Here we look at 10 crystals of space group I2_12_12_1. Their lattice parameter b, lattice parameter a and band gap were calculated with PBE, using the unnamed code, and are given in the table. One limitation is that calculations like this say nothing about whether each crystal can be made. Some are so far only on paper.

| crystal | b (Å) | a (Å) | band gap (eV) |
|---|---|---|---|
| GaCuAsCl | 5.9549 | 5.794 | 0.21 |
| ZnGeAsP | 5.6398 | 5.593 | 0.55 |
| Al4AsP3 | 5.5625 | 5.562 | 1.54 |
| GaAgAsCl | 6.4863 | 6.059 | 0.41 |
| Si3Ge4Sn | 5.7546 | 5.743 | 0.41 |
| V2CoNiSiGe | 5.4957 | 5.495 | 0.00 |
| GaAuAsCl | 6.6252 | 5.919 | 0.26 |
| CdSnAsP | 6.1214 | 6.054 | 0.00 |
| ZnPbSbP | 6.0794 | 6.066 | 0.00 |
| In2SbAs | 6.4229 | 6.420 | 0.00 |

- Looking at the lattice parameter a, the two ends are In2SbAs (6.420 Å) and V2CoNiSiGe (5.495 Å).
- Crystals with a larger lattice parameter b mostly also have a larger lattice parameter a.
- This does not hold for GaAuAsCl and ZnPbSbP, though: the lattice parameter b of GaAuAsCl is larger (6.6252 Å compared with 6.0794 Å), yet its lattice parameter a is smaller than that of ZnPbSbP (5.919 Å compared with 6.066 Å).
- Along GaCuAsCl 5.794 Å, GaAgAsCl 6.059 Å, GaAuAsCl 5.919 Å, where one element moves down its group of the periodic table, the lattice parameter a changes direction rather than rising or falling throughout.